### Crystals that contain yttrium: minimum direct gap, minimum optical phonon frequency, maximum zone-centre phonon frequency without LO shift and density

Listed are 6 crystals that contain yttrium. For each, minimum direct gap, minimum optical phonon frequency, maximum zone-centre phonon frequency without LO shift and density were calculated with AM05, using SIESTA 5.4.2.

```
crystal            minimum direct gap (eV)  min. optical phonon at Γ (cm⁻¹)  max. phonon at Γ, no LO shift (cm⁻¹)  density (g/cm³)
YAlN2 (R-3m)                           2.0                           175.82                                 617.0            5.258
YGaN2 (P-4m2)                          1.8                           158.60                                 597.2            5.288
YSc2InN4 (I4/mmm)                      0.6                           104.64                                 542.8            5.807
YGaP2 (P-4m2)                          0.3                            61.09                                 333.0            3.609
Ba2YNbO6 (Fm-3m)                       2.9                           −74.01                                 797.1            6.094
YAlN2 (P4/mmm)                         0.4                          −290.84                                 608.4            4.979
```

A higher maximum zone-centre phonon frequency without LO shift mostly goes with a larger minimum direct gap. YAlN2 (P4/mmm) and YGaN2 do not follow this tendency. The maximum zone-centre phonon frequency without LO shift of YAlN2 (P4/mmm) is higher (608.4 cm⁻¹ vs. 597.2 cm⁻¹), yet its minimum direct gap is smaller than that of YGaN2 (0.4 eV vs. 1.8 eV). For YAlN2 (R-3m) and YAlN2 (P4/mmm), maximum zone-centre phonon frequency without LO shift is nearly the same, 617.0 cm⁻¹ and 608.4 cm⁻¹. Minimum direct gap, at 2.0 eV and 0.4 eV, is clearly different. Imaginary phonon frequencies are stored as negative values. If a structure has at least one, it is not stable in the form listed.